**The surface energy and work function of films that contain silicon**

The table covers 11 films that contain silicon. For each one it lists the surface energy and work function, as calculated in the unnamed code with PBEsol.

| crystal | crystal structure | film | surface energy (J/m²) | work function (eV) |
|---|---|---|---|---|
| ThOs2Si2(100) | I4/mmm | 8.4 Å | 2.49 | 4.3 |
| TaSi2(11-20) | P6_222 | 4.0 Å | 2.33 | 4.6 |
| Ti2CoNi2Si4(11-20) | P3m1 | 3.8 Å | 2.15 | 4.4 |
| HfTiSi2Ge2(110) | F222 | 10.7 Å | 2.12 | 4.1 |
| CoNiSiGe(001) | P2_1/m | 17.6 Å | 1.95 | 4.5 |
| Zr3Si(110) | P4_2/n | 7.7 Å | 1.93 | 3.5 |
| Ti2SiGe(010) | C2/m | 7.3 Å | 1.81 | 4.1 |
| TiSi(100) | Cmmm | 10.8 Å | 1.76 | 3.9 |
| LaRhSi(001) | P2_13 | 12.7 Å | 1.54 | 3.3 |
| Th2SiGe(010) | Pmc2_1 | 5.9 Å | 1.53 | 3.3 |
| LaCoSi(100) | P4/nmm | 8.0 Å | 1.29 | 3.1 |

- If we sort the table by surface energy, ThOs2Si2(100) comes out on top with 2.49 J/m² and LaCoSi(100) at the bottom with 1.29 J/m².
- You will see that work function and surface energy tend to rise together: where the work function is larger, the surface energy is mostly higher as well.
- The tendency does not hold everywhere. Take CoNiSiGe(001) and ThOs2Si2(100): CoNiSiGe(001) has the larger work function, 4.5 eV against 4.3 eV, but its surface energy of 1.95 J/m² is lower than the 2.49 J/m² of ThOs2Si2(100).